Crystals of three elements compared by volume per atom and minimum direct gap

We calculate the volume per atom and minimum direct gap of 12 crystals of three elements. We use vdW-DF-cx and run the calculations in VASP 6.6.1. The table below shows the results. Mean atomic mass is a property of the formula. It is not an output of the calculations.

```
crystal                    mean atomic mass (u)  volume per atom (Å³)  minimum direct gap (eV)
ZrHfO4 (P-4m2)                               56                 11.02                     4.35
ZrHfO4 (I-4m2)                               56                 14.08                     4.27
GaAlN2 (P3m1)                                31                 10.98                     2.85
InAlN2 (R-3m)                                42                 10.50                     2.28
HfGeO3 (cubic perovskite)                    60                 13.43                     1.87
Hf5SiN8 (R-3m)                               74                 12.29                     1.24
SnSeS (P3m1)                                 77                 24.15                     1.23
YGaN2 (P3m1)                                 47                 14.72                     1.08
GaInSe2 (P6_3mc)                             86                 26.82                     0.43
Ge2As2Te5 (P-3m1)                           104                 27.03                     0.34
Zn2TeS (R3m)                                 73                 23.76                     0.27
Zn5TeS4 (R3m)                                58                 21.10                     0.15
```

The table shows a trend. The minimum direct gap is usually smaller in crystals whose volume per atom is larger. An exception is GaInSe2 against Zn5TeS4. Its volume per atom is larger (26.82 Å³ against 21.10 Å³), yet its minimum direct gap is larger (0.43 eV against 0.15 eV). ZrHfO4 (P-4m2) has the largest minimum direct gap in the table, at 4.35 eV. Zn5TeS4 has the smallest, at 0.15 eV. Group the crystals. Those that contain oxygen (3 of them) average 3.50 eV in minimum direct gap. The remaining ones average 1.10 eV.